**Calculated minimum direct gap, ionisation energy and electron affinity of films that contain bromine**

The table below lists the minimum direct gap, ionisation energy and electron affinity of 14 films that contain bromine, all calculated with HSE06@PBE in GPAW 26.7.0. The crystal structures were relaxed beforehand with PBEsol.

| crystal | crystal structure | film | minimum direct gap (eV) | ionisation energy (eV) | electron affinity (eV) |
|---|---|---|---|---|---|
| Ca2BrN(11-20) | R-3m | 5.5 Å | 1.573 | 3.54 | 2.1 |
| AgBi2S3Br(010) | P2_1/m | 8.0 Å | 1.776 | 5.87 | 4.1 |
| In2PBr(100) | Pmn2_1 | 8.3 Å | 1.423 | 5.22 | 4.2 |
| NaBr(001) | rock salt | 5.9 Å | 5.490 | 7.36 | 1.9 |
| LiBr(001) | – | 14 Å, Li at the surface | 6.099 | 7.37 | 1.3 |
| SrBrF(100) | P4/nmm | 10.5 Å | 5.334 | 6.64 | 1.3 |
| Li5BrCl4(010) | Immm | 7.7 Å | 5.890 | 6.94 | 1.0 |
| CsBrF(110) | I4/mmm | 9.1 Å | 3.958 | 6.64 | 2.7 |
| Sr2MgH5Br(10-10) | – | 9 Å, Br at the surface | 3.231 | 5.19 | 2.0 |
| Cs2SnBr6(111) | Fm-3m | 12.5 Å | 2.635 | 7.09 | 4.5 |
| Cs2SnI4Br2(110) | Imm2 | 6.6 Å | 1.588 | 6.30 | 4.7 |
| Cs2NaBr3(11-20) | P-3m1 | 9.5 Å | 4.975 | 6.38 | 1.4 |
| NaAgBrCl(11-20) | R3m | 6.1 Å | 3.931 | 6.34 | 2.5 |
| Rb3I2Br(110) | P4/mmm | 6.0 Å | 4.334 | 5.80 | 1.5 |

There is a general tendency for a higher ionisation energy to come with a larger minimum direct gap, with some exceptions. An exception to this trend shows up with Cs2NaBr3(11-20) and Cs2SnBr6(111). Although Cs2NaBr3(11-20) has the larger minimum direct gap of the two (4.975 eV against 2.635 eV), its ionisation energy is lower, at 6.38 eV against 7.09 eV.

The same happens with Sr2MgH5Br(10-10) and Cs2SnI4Br2(110). Although Sr2MgH5Br(10-10) has the larger minimum direct gap of the two (3.231 eV versus 1.588 eV), its ionisation energy is lower, with 5.19 eV for Sr2MgH5Br(10-10) against 6.30 eV for Cs2SnI4Br2(110). Ca2BrN(11-20) and Cs2SnI4Br2(110) have nearly the same minimum direct gap (1.573 eV and 1.588 eV), but their values of ionisation energy differ clearly: 3.54 eV against 6.30 eV. LiBr(001) stands out with the highest ionisation energy in the table (7.37 eV), and Ca2BrN(11-20) has the lowest ionisation energy (3.54 eV).